Below are 12 crystals that contain nickel with their density, formation energy and mean nearest-neighbour distance. The values come from calculations with PBE, run in the unnamed code. Unlike the other values, the mean atomic mass follows directly from the formula.

| crystal | mean atomic mass (u) | density (g/cm³) | formation energy (eV/atom) | mean nearest-neighbour distance (Å) |
|---|---|---|---|---|
| Ni2Cu3 (R-3m) | 61.60 | 8.95 | 0.01 | 2.52 |
| TiNi (R-3m) | 53.28 | 6.35 | −0.11 | 2.60 |
| Co2NiPtSi4 (Pm) | 60.50 | 7.86 | −0.58 | 2.30 |
| Rb2NiTe2 (Immm) | 96.97 | 4.61 | −0.65 | 3.01 |
| NiPtRu3Si5 (P4mm) | 69.74 | 9.04 | −0.46 | 2.53 |
| Ni2Mo3 (C2/m) | 81.05 | 9.80 | −0.02 | 2.55 |
| NiCuAg4Sb2 (Pmm2) | 99.65 | 9.22 | 0.10 | 2.82 |
| Cd3Ni2Ag2Sn3 (Pm) | 102.65 | 8.30 | −0.02 | 2.70 |
| Ni3Pd2Ir3Si4 (Pm) | 89.83 | 11.35 | −0.52 | 2.34 |
| Ni3Ag2Ru5 (Cmmm) | 89.72 | 10.88 | 0.44 | 2.58 |
| NiSb2O4 (P4_2/mbc) | 52.32 | 5.58 | −1.10 | 2.00 |
| ZnCdNi2O4 (Cm) | 44.90 | 5.91 | −0.77 | 1.99 |

The density ranges from 4.61 g/cm³ for Rb2NiTe2 to 11.35 g/cm³ for Ni3Pd2Ir3Si4. Most pairs of crystals follow one pattern. The one with the higher density also has the higher formation energy. Compare Ni3Pd2Ir3Si4 and Ni2Cu3. The density is higher for Ni3Pd2Ir3Si4 (11.35 g/cm³) than for Ni2Cu3 (8.95 g/cm³). The formation energy is lower for Ni3Pd2Ir3Si4 (−0.52 eV/atom) than for Ni2Cu3 (0.01 eV/atom). The volumes here come from PBE. They are usually slightly larger than measured, and the densities slightly lower.